We start with 14 crystals that contain cadmium. Their density of states near the Fermi level, band gap and maximum zone-centre phonon frequency without LO shift were calculated with PBE in VASP 6.6.1, and the table shows the results. The mean atomic mass, by contrast, is not a result of the calculations. It can be found from the formula.

```
crystal             mean atomic mass (u)  DOS within 0.2 eV of the Fermi level (states/eV per atom)  band gap (eV)  max. phonon at Γ, no LO shift (cm⁻¹)
Sc3CdC (Pm-3m)                     51.86                                                      1.296            0.0                                   373
SrAlCdSi2 (P3m1)                   56.64                                                      0.408            0.0                                   310
CdCuS2 (P-4m2)                     60.02                                                      0.806            0.0                                   276
Li2CdPt (F-43m)                    80.34                                                      0.315            0.0                                   346
Cd2SnSeS2 (P3m1)                   81.10                                                      0.118            0.0                                   241
MgCd3 (P6_3/mmc)                   90.38                                                      0.323            0.0                                   181
ScCd2Ru (Heusler)                  92.71                                                      1.187            0.0                                   210
CdPbS2 (P4/mmm)                    95.93                                                      0.133            0.0                                   175
ZnCd3 (Cu3Au type)                100.65                                                      0.358            0.0                                   121
InCdAg2 (Pmm2)                    110.74                                                      0.267            0.0                                   148
SrCd2Sb2 (P-3m1)                  111.19                                                      0.030            0.0                                   129
CdAg2Sn (P3m1)                    111.72                                                      0.350            0.0                                   142
Cd2AgAu (Heusler)                 132.41                                                      0.257            0.0                                   119
CdBi2 (P6/mmm)                    176.79                                                      0.617            0.0                                    77
```

Of all the crystals in the table, Sc3CdC has the highest maximum zone-centre phonon frequency without LO shift, at 373 cm⁻¹, and CdBi2 the lowest maximum zone-centre phonon frequency without LO shift, at 77 cm⁻¹. The mean atomic mass runs against the maximum zone-centre phonon frequency without LO shift here. In most pairs of crystals, the one with the higher maximum zone-centre phonon frequency without LO shift has the lower mean atomic mass. CdAg2Sn and ZnCd3 are an example that does not fit. Although the maximum zone-centre phonon frequency without LO shift of CdAg2Sn is higher (142 cm⁻¹, versus 121 cm⁻¹ for ZnCd3), its mean atomic mass is higher (111.72 u, versus 100.65 u).